VASP calculations at the r2SCAN level provide the maximum atomic spin moments listed here for 15 crystals that contain vanadium. Relaxation of the structures had been done with PBEsol in advance. The mean atomic mass is not a calculated result but follows from the formula.

| crystal | mean atomic mass (u) | max. spin moment of an atom (μB) |
|---|---|---|
| Li2V3MnO8 (R3m) | 25 | 4.228 |
| Li2VMn3O8 (R-3m) | 26 | 3.169 |
| Hf2TiVO8 (C2/m) | 49 | 0.993 |
| Ba3VRhO7 (I4mm) | 56 | 0.223 |
| NaVS2 (R-3m) | 35 | 1.854 |
| VAlO3 (Pnma) | 25 | 1.917 |
| VO2 (rutile) | 28 | 1.110 |
| TaVS4 (Cmmm) | 60 | 1.440 |
| VCr2O6 (Cmmm) | 28 | 2.435 |
| TiNbV2O8 (Immm) | 31 | 1.395 |
| VCr2O6 (P-42_1m) | 28 | 2.462 |
| YVSi2S2 (P4mm) | 43 | 1.310 |
| VSnS4 (Cmmm) | 50 | 1.322 |
| TaVO4 (Pmma) | 49 | 1.727 |
| KVSO (Pmm2) | 35 | 1.880 |

In most cases, the crystals whose maximum atomic spin moment is larger have a lower mean atomic mass. TaVO4 and VO2 go against this tendency. The maximum atomic spin moment of TaVO4 is larger (1.727 μB against 1.110 μB), but its mean atomic mass is higher (49 u against 28 u).